## Maximum lasting d-shell moment and maximum instantaneous d-shell moment across crystals that contain aluminium, calculated values

The maximum lasting d-shell moment and maximum instantaneous d-shell moment of 9 crystals that contain aluminium are tabulated below. I obtained them from calculations with PBEsol+DMFT, carried out in w2dynamics. The crystal structures were relaxed beforehand with r2SCAN. The calculations assume a paramagnet at 600 K. Unlike the calculated columns, the mean atomic mass needs nothing beyond the formula.

| crystal | structure | max. lasting moment of a d shell (μB) | mean atomic mass (u) | max. instantaneous moment of a d shell (μB) |
|---|---|---|---|---|
| LiHfAlPd | F-43m | 0.016 | 80 | 0.835 |
| Ta2Al3Ni | R-3m | 0.057 | 84 | 0.990 |
| Al2Ni2Cu3Ag3 | Pm | 0.403 | 69 | 1.025 |
| Al4RuOs | Pmc2_1 | 0.095 | 67 | 1.391 |
| HfAlIrRu | F-43m | 0.000 | 125 | 1.405 |
| TaAlRu2 | Heusler | 0.000 | 103 | 1.434 |
| TaAlMoC | P6_3mc | 0.083 | 79 | 1.747 |
| MnAlCo2 | Heusler | 3.237 | 50 | 3.460 |
| MnAlCu2 | Heusler | 3.338 | 52 | 3.510 |

In general, a larger maximum lasting d-shell moment goes with a lower mean atomic mass in this set, with some exceptions. I find that Ta2Al3Ni and LiHfAlPd break the tendency. Ta2Al3Ni has the larger maximum lasting d-shell moment (0.057 μB to 0.016 μB), while its mean atomic mass, 84 u, is higher than that of LiHfAlPd, 80 u.